Table of density of states near the Fermi level and lattice parameter a for crystals of space group Pmmm that contain copper

The table lists density of states near the Fermi level and lattice parameter a for 10 crystals of space group Pmmm that contain copper, calculated with PBEsol in SIESTA. The formula alone gives the mean atomic mass. It is not a calculated result.

| crystal | DOS within 0.2 eV of the Fermi level (states/eV per atom) | mean atomic mass (u) | a (Å) |
|---|---|---|---|
| Ni3Cu | 1.41 | 60 | 2.458 |
| CuPd3 | 1.37 | 96 | 2.703 |
| Ti2AlCu | 0.97 | 47 | 2.853 |
| NiCuPdSb | 0.70 | 88 | 3.742 |
| Nb2AlCu | 0.66 | 69 | 2.819 |
| Ta2AlCu | 0.52 | 113 | 2.813 |
| Al4CoNi2Cu | 0.47 | 43 | 2.869 |
| NiCuPdSn | 0.44 | 87 | 3.751 |
| CuPbSO | 0.39 | 80 | 3.785 |
| InNiCuPd | 0.32 | 86 | 3.684 |

The lattice parameter a is largest for CuPbSO (3.785 Å) and smallest for Ni3Cu (2.458 Å). A larger lattice parameter a tends to go with a lower density of states near the Fermi level, with some exceptions. Compared with Ta2AlCu, Ti2AlCu has the larger lattice parameter a (2.853 Å against 2.813 Å), yet its density of states near the Fermi level of 0.97 states/eV per atom is higher than the 0.52 states/eV per atom of Ta2AlCu. The tendency fails for NiCuPdSb and Al4CoNi2Cu too: although the lattice parameter a of NiCuPdSb (3.742 Å) is larger than that of Al4CoNi2Cu (2.869 Å), its density of states near the Fermi level (0.70 states/eV per atom) is higher than that of Al4CoNi2Cu (0.47 states/eV per atom). The mean lattice parameter a is 3.470 Å among the 4 crystals that contain palladium and 2.933 Å among the others.

These calculations do not show whether all of these crystals can be made. Some exist only on paper.